**Density, volume per atom and formation energy for a set of crystals of space group Pm**

Given below are density, volume per atom and formation energy of 10 crystals of space group Pm, as calculated with PBE using CP2K 2026.2.

```
crystal,density (g/cm³),volume per atom (Å³),formation energy (eV/atom)
HfTa2WMo2C6,12.4,10.99,-0.39
ZnAl2GeN4,4.6,11.27,-0.77
Ni8Si7Ge,6.1,12.47,-0.44
Ni3Cu3Sn2,9.0,13.96,0.00
PdRu3Si2Ge2,8.6,14.80,-0.41
HfTiMo2Si4,7.2,15.21,-0.53
HfNiSiGe,8.8,15.90,-0.34
Zr3NiSi4,5.5,16.86,-0.65
ZrHfTi2Si2Ge2,6.9,16.93,-0.74
CuAg2Sn,9.0,18.33,0.06
```

The volume per atom and the formation energy appear unrelated here. The largest volume per atom is found for CuAg2Sn (18.33 Å³), the smallest for HfTa2WMo2C6 (10.99 Å³).